# Table of point defects in crystals that contain silicon with maximum gap near the Fermi level and distance to the site's neighbours

The table lists 7 point defects in crystals that contain silicon. For each crystal it gives the maximum gap near the Fermi level and distance to the site's neighbours. All values were calculated with r2SCAN in the unnamed code.

| crystal | crystal structure | defect | max. gap near the Fermi level (eV) | mean distance to neighbours (Å) |
|---|---|---|---|---|
| Ca3SiO | Imma | P-doped, cell of 40 atoms | 0.402 | 3.3414 |
| SiTe2 | – | Sb-doped, sheet, cell of 24 atoms | 1.062 | 2.8921 |
| Hg2SiGeP4 | I-4 | Te-doped, cell of 40 atoms | 0.833 | 2.7761 |
| SiGe | Cm | Bi-doped, cell of 36 atoms | 0.590 | 2.6997 |
| SiGe2Sn3N8 | Pm | Sb-doped, cell of 42 atoms | 1.197 | 2.0358 |
| SrSiO3 | cubic perovskite | Sn-doped, cell of 40 atoms | 3.304 | 1.9997 |
| SiC | C2/m | B-doped, cell of 72 atoms | 0.363 | 1.7616 |

In this table, the distance to the site's neighbours and the maximum gap near the Fermi level show no clear relation. The largest maximum gap near the Fermi level belongs to Sn-doped SrSiO3, with 3.304 eV. The smallest belongs to B-doped SiC, with 0.363 eV. Sb-doped SiGe2Sn3N8 has a distance to the site's neighbours of 2.0358 Å, and Sn-doped SrSiO3 one of 1.9997 Å. These are nearly equal. The maximum gap near the Fermi level is 1.197 eV for Sb-doped SiGe2Sn3N8 but 3.304 eV for Sn-doped SrSiO3.